**Summary: mean nearest-neighbour distance, in-plane Young's modulus and band gap of single layers**

The table lists the mean nearest-neighbour distance, in-plane Young's modulus and band gap of 6 single layers, which I calculated with revPBE in GPAW 26.7.0.

\begin{tabular}{lrrr}
\hline
crystal & mean nearest-neighbour distance (Å) & in-plane Young's modulus (N/m) & band gap (eV) \\
\hline
WO2 & 2.06 & 229.5 & 1.366 \\
WTe2 & 2.75 & 83.2 & 1.024 \\
TiS2 & 2.44 & 71.4 & 0.148 \\
WSe2 & 2.56 & 111.8 & 1.496 \\
NbTe2 & 2.82 & 53.8 & 0.000 \\
TiTe2 & 2.80 & 40.1 & 0.000 \\
\hline
\end{tabular}

Most crystals with a larger band gap also have a higher in-plane Young's modulus. An exception to this tendency: WSe2 has a band gap of 1.496 eV, above the 1.366 eV of WO2, but its in-plane Young's modulus (111.8 N/m) is lower than that of WO2 (229.5 N/m). The 3 crystals that contain tungsten have a mean in-plane Young's modulus of 141.5 N/m, the others one of 55.1 N/m. The in-plane Young's modulus ranges from 40.1 N/m for TiTe2 to 229.5 N/m for WO2.